Table of mean nearest-neighbour distance and density for crystals that contain tungsten

SCAN calculations in VASP 6.6.1 gave the mean nearest-neighbour distance and density listed here for 10 crystals that contain tungsten. The mean atomic mass was derived from the formula alone.

```
crystal             mean nearest-neighbour distance (Å)  density (g/cm³)  mean atomic mass (u)
TaW4 (R-3m)                                       2.720             19.2                183.26
Pt2WMo (P4/mmm)                                   2.683             18.9                167.49
TaW (Cmmm)                                        2.748             18.5                182.39
HfW2 (cubic Laves)                                2.815             17.0                182.06
NbW (Cmmm)                                        2.770             13.9                138.37
TaCo6W (P-6m2)                                    2.450             13.2                 89.80
Al2W3Mo3 (R32)                                    2.538             12.4                111.67
Ti2NbW3N6 (P3m1)                                  2.157             11.4                 68.68
WSi2 (P6_422)                                     2.556             10.1                 80.00
Sr2NiWO6 (Fm-3m)                                  2.098              7.0                 51.38
```

A tendency showed between mean atomic mass and mean nearest-neighbour distance: the two mostly rose together. TaW4 and HfW2 did not fit the tendency. TaW4 had the higher mean atomic mass, 183.26 u against 182.06 u, and still the smaller mean nearest-neighbour distance, 2.720 Å against 2.815 Å.